The table lists the maximum shift of a host atom and outward shift of the neighbours of 7 germanium vacancies in crystals that contain germanium, calculated with PBE in GPAW 26.7.0.

| crystal | crystal structure | defect | max. shift of a host atom (Å) | mean outward shift of neighbours (Å) |
|---|---|---|---|---|
| Si3Ge13 | Cm | Ge vacancy (site 12 of 13), cell of 31 atoms | 2.24 | −0.61 |
| SiGe3 | P3m1 | Ge vacancy (site 4 of 9), cell of 35 atoms | 0.43 | −0.36 |
| Si7Ge3 | Cm | Ge vacancy (site 3 of 3), cell of 29 atoms | 0.52 | −0.35 |
| GePb3C2 | P3m1 | Ge vacancy, cell of 23 atoms | 0.71 | −0.34 |
| SiGe15 | P3m1 | Ge vacancy (site 3 of 15), cell of 47 atoms | 0.41 | −0.32 |
| GeP | – | Ge vacancy (site 2 of 3), sheet, cell of 35 atoms | 0.33 | −0.06 |
| ZrHfGe2O8 | I-4 | Ge vacancy (site 1 of 2), cell of 23 atoms | 0.20 | 0.19 |

Crystals with a larger maximum shift of a host atom mostly showed a smaller outward shift of the neighbours. The tendency did not hold for the Ge vacancy in GePb3C2 compared with the Ge vacancy in SiGe3: with a larger maximum shift of a host atom (0.71 Å against 0.43 Å), the Ge vacancy in GePb3C2 had a larger outward shift of the neighbours, −0.34 Å against −0.36 Å. The outward shift of the neighbours ranged from −0.61 Å for the Ge vacancy in Si3Ge13 to 0.19 Å for the Ge vacancy in ZrHfGe2O8.